For 8 crystals of space group P3m1 that contain antimony, the density, lattice parameter a and formation energy given here were obtained from vdW-DF-cx calculations carried out with SIESTA. The mean atomic mass is fixed by the formula of each crystal and is therefore not a calculated quantity.

<table>
<tr><th>crystal</th><th>mean atomic mass (u)</th><th>density (g/cm³)</th><th>a (Å)</th><th>formation energy (eV/atom)</th></tr>
<tr><td>Ag5Au4Sb3</td><td>141</td><td>11.955</td><td>4.765</td><td>0.062</td></tr>
<tr><td>Ga2InBi2Sb</td><td>132</td><td>6.508</td><td>4.574</td><td>0.011</td></tr>
<tr><td>Al2InSbAs2</td><td>73</td><td>4.449</td><td>4.265</td><td>−0.275</td></tr>
<tr><td>Al2GaSbAs2</td><td>66</td><td>4.262</td><td>4.172</td><td>−0.303</td></tr>
<tr><td>In3SbAs2</td><td>103</td><td>5.463</td><td>4.451</td><td>−0.140</td></tr>
<tr><td>Al3SbAs2</td><td>59</td><td>3.816</td><td>4.164</td><td>−0.345</td></tr>
<tr><td>ScGe2SbTe5</td><td>106</td><td>5.986</td><td>4.217</td><td>−0.440</td></tr>
<tr><td>Ga2In2SbAs3</td><td>89</td><td>5.322</td><td>4.265</td><td>−0.151</td></tr>
</table>

The lattice parameter a ranges from 4.164 Å for Al3SbAs2 up to 4.765 Å for Ag5Au4Sb3. There is a general tendency for the formation energy to be higher in crystals whose lattice parameter a is larger. ScGe2SbTe5 and Al2GaSbAs2 go against this: ScGe2SbTe5 has the larger lattice parameter a of the two (4.217 Å against 4.172 Å), yet its formation energy is lower (−0.440 eV/atom against −0.303 eV/atom). The 5 crystals that contain arsenic have a mean lattice parameter a of 4.263 Å, while the remaining ones average 4.519 Å.